**Defect formation energy and density of states near the Fermi level of point defects in crystals that contain gallium**

We calculated the defect formation energy and density of states near the Fermi level of 9 point defects in crystals that contain gallium with PBE. The calculations were run in VASP. The results are in the table.

| crystal | crystal structure | defect | defect formation energy (eV) | DOS within 0.4 eV of the Fermi level (states/eV per atom) |
|---|---|---|---|---|
| Sc3GaC | Pm-3m | Sc-on-Ga antisite, cell of 35 atoms | 3.8 | 0.6 |
| Hf2Ga | I4/mcm | Ga interstitial, cell of 25 atoms | 3.1 | 0.8 |
| TiZnGa2 | P4/mmm | Zn-on-Ti antisite, cell of 32 atoms | 2.6 | 0.4 |
| Ga4B2SbP5 | P3m1 | Ga vacancy (site 1 of 4), cell of 35 atoms | 2.0 | 0.2 |
| AlGaSbP | R3m | Ga-on-P antisite, cell of 28 atoms | 1.6 | 0.2 |
| TaNbGa6 | C2/m | Ga vacancy (next to 8 Ga, 3 Nb and 1 Ta), cell of 23 atoms | 1.1 | 0.3 |
| AlGaAsN | P3m1 | H interstitial, cell of 37 atoms | 0.0 | 0.2 |
| AlGa3AsN3 | P3m1 | Ga-on-As antisite, cell of 32 atoms | -0.4 | 0.1 |
| Al2GaAs2N | Imm2 | Al-on-Ga antisite, cell of 30 atoms | -0.9 | 0.0 |

The Sc-on-Ga antisite in Sc3GaC has the highest defect formation energy in the table, at 3.8 eV. The Al-on-Ga antisite in Al2GaAs2N has the lowest defect formation energy, at -0.9 eV. The density of states near the Fermi level and the defect formation energy tend to rise together. A crystal with a higher density of states near the Fermi level usually has a higher defect formation energy too. The trend does not hold for the Ga vacancy in TaNbGa6 and the Ga vacancy in Ga4B2SbP5. The Ga vacancy in TaNbGa6 has a density of states near the Fermi level of 0.3 states/eV per atom and the Ga vacancy in Ga4B2SbP5 one of 0.2 states/eV per atom. Still, the defect formation energy of the Ga vacancy in TaNbGa6 is lower: 1.1 eV against 2.0 eV. The mean defect formation energy is -0.4 eV for the 3 crystals that contain nitrogen. It is 2.4 eV for the other crystals.